Density of states near the Fermi level, density, formation energy and mean nearest-neighbour distance of crystals of space group P4/mmm: Calculated Values

For 12 crystals of space group P4/mmm, the density of states near the Fermi level, density, formation energy and mean nearest-neighbour distance were calculated with PBEsol using VASP 6.6.1, and the table gives the results.

| crystal | DOS within 0.2 eV of the Fermi level (states/eV per atom) | density (g/cm³) | formation energy (eV/atom) | mean nearest-neighbour distance (Å) |
|---|---|---|---|---|
| MnAlRu6 | 1.163 | 10.89 | 0.025 | 2.607 |
| Mn2Pd5Pt | 1.067 | 12.15 | −0.209 | 2.721 |
| Y3Zn2Au | 0.816 | 7.51 | −0.538 | 3.042 |
| FeNi6Sb | 0.738 | 9.52 | −0.116 | 2.477 |
| BaNaZr2O6 | 0.593 | 5.05 | −2.927 | 2.250 |
| ScPtSn2 | 0.485 | 10.15 | −0.627 | 2.989 |
| SrCaSn2Se6 | 0.456 | 4.87 | −0.631 | 2.818 |
| IrW | 0.434 | 21.16 | −0.296 | 2.749 |
| SrTi2PbS6 | 0.288 | 4.64 | −1.199 | 2.547 |
| Ba2SnPbO6 | 0.214 | 7.73 | −2.034 | 2.256 |
| NaLaTi2S6 | 0.209 | 3.62 | −1.415 | 2.524 |
| ZrHfSiC | 0.185 | 8.20 | −0.435 | 2.498 |

The density ranges from 3.62 g/cm³ for NaLaTi2S6 to 21.16 g/cm³ for IrW. Crystals with a higher density mostly have a higher formation energy as well. Ba2SnPbO6 and SrCaSn2Se6 run against this tendency: Ba2SnPbO6 has the higher density (7.73 g/cm³ against 4.87 g/cm³), yet its formation energy is lower, −2.034 eV/atom against −0.631 eV/atom. BaNaZr2O6 and SrTi2PbS6 form a further exception. The density of BaNaZr2O6, 5.05 g/cm³, is higher than the 4.64 g/cm³ of SrTi2PbS6, but its formation energy, −2.927 eV/atom, is lower than the −1.199 eV/atom of SrTi2PbS6.